For 11 crystals that contain gallium, the minimum direct gap, minimum optical phonon frequency and maximum zone-centre phonon frequency without LO shift were calculated with PBEsol in Quantum ESPRESSO 7.5, and the results are collected in the following table.

| crystal | minimum direct gap (eV) | min. optical phonon at Γ (cm⁻¹) | max. phonon at Γ, no LO shift (cm⁻¹) |
|---|---|---|---|
| Al2GaP2N (I-4m2) | 0.350 | 103 | 507 |
| YSc2GaN4 (Pmmm) | 0.473 | -119 | 606 |
| GaIn3P4 (Amm2) | 0.541 | 53 | 340 |
| Ga2Sb2As3P (Pm) | 0.793 | 44 | 369 |
| Al3GaSb4 (P-4m2) | 0.853 | 51 | 335 |
| Ga2InN3 (I4/mmm) | 1.481 | -119 | 634 |
| GaAl3N4 (Pm-3m) | 1.949 | 225 | 674 |
| Ga3AlN4 (Amm2) | 2.217 | 136 | 697 |
| MgGaInO4 (R3m) | 2.224 | 99 | 648 |
| ScGa2InO6 (P-3m1) | 2.356 | 95 | 668 |
| Ba2TaGaO6 (Fm-3m) | 3.998 | 128 | 786 |

In general, a larger minimum direct gap is accompanied by a higher maximum zone-centre phonon frequency without LO shift, although the relation is not strict. An exception is provided by Al3GaSb4 and Al2GaP2N. The minimum direct gap is larger for Al3GaSb4, at 0.853 eV compared with 0.350 eV, yet the maximum zone-centre phonon frequency without LO shift of Al3GaSb4 is lower, at 335 cm⁻¹ compared with 507 cm⁻¹. Another deviation is observed for Ga2Sb2As3P and YSc2GaN4. Of the two, the larger minimum direct gap belongs to Ga2Sb2As3P, at 0.793 eV against 0.473 eV, whereas the maximum zone-centre phonon frequency without LO shift of Ga2Sb2As3P is lower, at 369 cm⁻¹ against 606 cm⁻¹. A mean minimum direct gap of 2.859 eV is obtained for the 3 crystals that contain oxygen, as compared with 1.082 eV for the others. The values of the minimum direct gap extend from 0.350 eV, obtained for Al2GaP2N, up to 3.998 eV, obtained for Ba2TaGaO6.

By the convention adopted for the table, imaginary phonon frequencies are reported as negative numbers. A structure for which such a frequency is found is not stable in the form in which it was computed.